We calculated the density, formation energy and minimum direct gap of 10 crystals that contain barium. The method was PBE+D3(BJ). The program was CP2K 2026.2. The results are collected in the table below. The column with the mean atomic mass needs no calculation. You can get it from the formula alone.

\begin{tabular}{lrrrr}
\hline
crystal & density (g/cm³) & formation energy (eV/atom) & mean atomic mass (u) & minimum direct gap (eV) \\
\hline
Ba3Sn2 (P4\_32\_12) & 5.42 & -0.691 & 129.88 & 0.59 \\
BaMg2Sb2 (P-3m1) & 4.43 & -0.739 & 85.89 & 1.36 \\
BaMg2P2 (P-3m1) & 3.32 & -0.942 & 49.58 & 1.88 \\
K2BaS2 (P-3m1) & 2.86 & -1.594 & 55.93 & 2.84 \\
BaNa2S2 (P-3m1) & 3.06 & -1.615 & 49.49 & 2.91 \\
BaLi2S2 (P-3m1) & 3.21 & -1.741 & 43.07 & 3.06 \\
BaBiBrO2 (I4mm) & 6.59 & -1.967 & 91.64 & 2.05 \\
BaCl2 (fluorite) & 3.45 & -2.790 & 69.41 & 5.59 \\
BaCl2 (P-62m) & 3.88 & -2.794 & 69.41 & 4.70 \\
BaCl2 (Pnma) & 3.85 & -2.797 & 69.41 & 5.33 \\
\hline
\end{tabular}

There is a tendency in the table. Crystals with a higher density generally show a higher mean atomic mass. It holds for most crystals, but not necessarily for all. Be careful with this trend. For BaLi2S2, the density is 3.21 g/cm³ and the mean atomic mass is 43.07 u. For K2BaS2, the density is 2.86 g/cm³ and the mean atomic mass is 55.93 u. Here the higher density comes with a mean atomic mass that is lower. At first this result may look odd. The atoms of K2BaS2 are heavier, but K2BaS2 is less dense than BaLi2S2. The explanation is the volume per atom: 32.5 Å³ for K2BaS2 and 22.3 Å³ for BaLi2S2. Density is mean atomic mass over volume per atom. So the extra room in K2BaS2 accounts for its lower density. Take the 3 crystals that contain sulfur. Their density averages 3.04 g/cm³. The other crystals average 4.42 g/cm³. Let us start with the density. BaBiBrO2 has the highest density in the table, at 6.59 g/cm³. K2BaS2 has the lowest, at 2.86 g/cm³.